**Crystals of space group Pm that contain carbon, with volume per atom, formation energy and density**

Calculated volume per atom, formation energy and density are tabulated for 15 crystals of space group Pm that contain carbon. Calculations were done with PBEsol in VASP. The mean atomic mass is not a calculated result. It follows from the formula.

```
crystal        volume per atom (Å³)  mean atomic mass (u)  formation energy (eV/atom)  density (g/cm³)
Si4GeSn2C                      20.8                  54.3                        0.29            4.331
Si5Ge5C2                       17.5                  44.0                        0.36            4.162
K2La2SiC3O12                   13.9                  30.6                       -2.29            3.656
Si7Ge3SnC5                     13.6                  37.1                        0.39            4.518
ZrSi7Ge3C5                     13.4                  35.4                        0.07            4.375
Si4SnC3                        13.4                  33.4                        0.52            4.133
Si8Ge3C5                       13.3                  31.4                        0.34            3.911
Ta4NbMo3C4                     13.1                  96.0                       -0.46           12.155
Ta8CN7                         12.8                  97.4                       -0.81           12.626
Zr2Hf4C5N                      12.2                  80.9                       -1.20           10.963
Zr3Hf3C2N4                     11.9                  74.1                       -1.68           10.353
HfMoCN                         11.7                  75.1                       -0.69           10.695
Zr2Hf2Nb2C3N3                  11.6                  66.9                       -1.38            9.604
TaNb2W5C6                      11.4                  97.0                       -0.25           14.081
Ti4Ru2C3N3                      9.7                  39.3                       -0.71            6.713
```

A tendency is seen: as the mean atomic mass rises, the density mostly rises with it. Against this trend, the density of Si4GeSn2C (4.331 g/cm³) is lower than that of Si7Ge3SnC5 (4.518 g/cm³), even though the mean atomic mass of Si4GeSn2C (54.3 u) is higher than that of Si7Ge3SnC5 (37.1 u). The lower density of Si4GeSn2C despite its heavier atoms is due to the volume per atom, 20.8 Å³ against 13.6 Å³ for Si7Ge3SnC5. Since density is mean atomic mass over volume per atom, the extra volume accounts for the difference. TaNb2W5C6 has the highest density in the table, at 14.081 g/cm³. K2La2SiC3O12 has the lowest, at 3.656 g/cm³.